We ran LDA calculations in GPAW for 9 crystals that contain hafnium. The table shows the resulting minimum direct gaps. Before the calculations, the structures were relaxed with r2SCAN. The column with mean atomic mass needs no calculation. The formula fixes it.

```
crystal    structure  mean atomic mass (u)  minimum direct gap (eV)
HfO2          Pca2_1                    70                      4.5
BaSrHf2O6     P4/mmm                    68                      3.8
ZrHf3O8         Immm                    63                      3.6
CaHfN2          R-3m                    62                      1.2
SrCaHf2O6     P4/mmm                    58                      3.9
HfAl2PbO6      I-42m                    54                      3.3
Zr3HfO8         Cmmm                    48                      3.3
BaHfSi3O9      P-6c2                    39                      4.8
CaHfAl2O6        R32                    37                      3.9
```

The mean atomic mass and the minimum direct gap show no clear relation in this table. The minimum direct gap is largest for BaHfSi3O9, with 4.8 eV, and smallest for CaHfN2, with 1.2 eV.